### Results for crystals of three elements: maximum atomic spin moments

For 17 crystals of three elements, the table lists maximum atomic spin moments. These are calculated values, obtained with LDA in GPAW 26.7.0. The crystal structures themselves come from an earlier relaxation with PBE. The mean atomic mass isn't a calculated result, of course: it follows directly from the formula.

```json
[
  {"crystal": "MnHgTe2", "structure": "P-4m2", "max. spin moment of an atom (μB)": 3.91, "mean atomic mass (u)": 127.7},
  {"crystal": "Ni2PdPt", "structure": "I4/mmm", "max. spin moment of an atom (μB)": 0.75, "mean atomic mass (u)": 104.7},
  {"crystal": "Ga2CoTe4", "structure": "P-42m", "max. spin moment of an atom (μB)": 1.69, "mean atomic mass (u)": 101.3},
  {"crystal": "MnZn2Te3", "structure": "Imm2", "max. spin moment of an atom (μB)": 4.08, "mean atomic mass (u)": 94.7},
  {"crystal": "ScCoSn", "structure": "Fmmm", "max. spin moment of an atom (μB)": 0.00, "mean atomic mass (u)": 74.2},
  {"crystal": "VCo2Sn", "structure": "Heusler", "max. spin moment of an atom (μB)": 0.90, "mean atomic mass (u)": 71.9},
  {"crystal": "CoNi2Pd", "structure": "I4/mmm", "max. spin moment of an atom (μB)": 1.82, "mean atomic mass (u)": 70.7},
  {"crystal": "CoAuC2", "structure": "Amm2", "max. spin moment of an atom (μB)": 1.51, "mean atomic mass (u)": 70.0},
  {"crystal": "Nb2AlCo", "structure": "F-43m", "max. spin moment of an atom (μB)": 0.00, "mean atomic mass (u)": 67.9},
  {"crystal": "TaCrN2", "structure": "P-3m1", "max. spin moment of an atom (μB)": 0.00, "mean atomic mass (u)": 65.2},
  {"crystal": "HfCrN2", "structure": "P-3m1", "max. spin moment of an atom (μB)": 2.14, "mean atomic mass (u)": 64.6},
  {"crystal": "Co3SnC", "structure": "Pm-3m", "max. spin moment of an atom (μB)": 0.38, "mean atomic mass (u)": 61.5},
  {"crystal": "MnCd3O4", "structure": "Pm-3m", "max. spin moment of an atom (μB)": 4.31, "mean atomic mass (u)": 57.0},
  {"crystal": "Fe2SeS", "structure": "C222", "max. spin moment of an atom (μB)": 2.36, "mean atomic mass (u)": 55.7},
  {"crystal": "Sr2RhO4", "structure": "I4/mmm", "max. spin moment of an atom (μB)": 0.00, "mean atomic mass (u)": 48.9},
  {"crystal": "MnAs2O6", "structure": "P-31m", "max. spin moment of an atom (μB)": 4.37, "mean atomic mass (u)": 33.4},
  {"crystal": "CaMnO3", "structure": "I4/mcm", "max. spin moment of an atom (μB)": 2.45, "mean atomic mass (u)": 28.6}
]
```

Although TaCrN2 and HfCrN2 share nearly the same mean atomic mass, 65.2 u against 64.6 u, the maximum atomic spin moment of TaCrN2 is 0.00 μB and that of HfCrN2 is 2.14 μB, a clear difference. As far as this table goes, knowing the mean atomic mass of a crystal tells you little about its maximum atomic spin moment. Averaged over the 5 crystals that contain manganese, the maximum atomic spin moment is 3.82 μB. For the others it is 0.96 μB.